## Table: distance to the site's neighbours, substitution energy and change in volume per atom of nickel-doped crystals

This table covers 12 nickel-doped crystals. It shows distance to the site's neighbours, substitution energy and change in volume per atom. These were computed with PET-OMat-S, using UPET 0.3.1.

```
crystal	crystal structure	defect	mean distance to neighbours (Å)	substitution energy (eV)	change in volume (%)
WN	WC type	Ni-doped, cell of 36 atoms	2.272	-0.664	-0.876
MgCu2	cubic Laves	Ni-doped, cell of 24 atoms	2.468	-0.091	-0.544
V5S4	I4/m	Ni-doped, cell of 27 atoms	2.483	1.123	0.199
Cr3Si	Fm-3m	Ni-doped, cell of 32 atoms	2.504	-0.375	-0.687
Co3Ru2Si5	P4/mmm	Ni-doped, cell of 40 atoms	2.612	0.267	0.166
VPt3	Cu3Au type	Ni-doped, cell of 32 atoms	2.719	0.245	-0.904
AlPt3	I4/mcm	Ni-doped, cell of 32 atoms	2.729	0.355	-0.947
Pd2Pt3	C2/m	Ni-doped, cell of 30 atoms	2.752	-0.014	-0.800
ZnAl3	Cu3Au type	Ni-doped, cell of 32 atoms	2.753	-0.759	-2.088
Au3Pt	Cu3Au type	Ni-doped, cell of 32 atoms	2.859	0.283	-0.712
Ag	fcc	Ni-doped, cell of 27 atoms	2.876	0.732	-1.513
TiPd2	I4/mmm	Ni-doped, cell of 27 atoms	2.886	0.428	-0.984
```

Ni-doped V5S4 has the largest change in volume per atom, at 0.199 %. Ni-doped ZnAl3 has the smallest, at −2.088 %. Compare distance to the site's neighbours and change in volume per atom. In most cases, the crystal with the larger distance to the site's neighbours has the smaller change in volume per atom. Ni-doped Co3Ru2Si5 and Ni-doped WN are one exception. The distance to the site's neighbours of Ni-doped Co3Ru2Si5 is larger (2.612 Å against 2.272 Å). But its change in volume per atom is larger (0.166 % against −0.876 %). Ni-doped Au3Pt and Ni-doped VPt3 are another exception. The distance to the site's neighbours of Ni-doped Au3Pt is larger, 2.859 Å against 2.719 Å. Yet its change in volume per atom is larger: −0.712 % against −0.904 %. Ni-doped Pd2Pt3 and Ni-doped ZnAl3 have nearly the same distance to the site's neighbours: 2.752 Å and 2.753 Å. Their change in volume per atom differs clearly: −0.800 % against −2.088 %.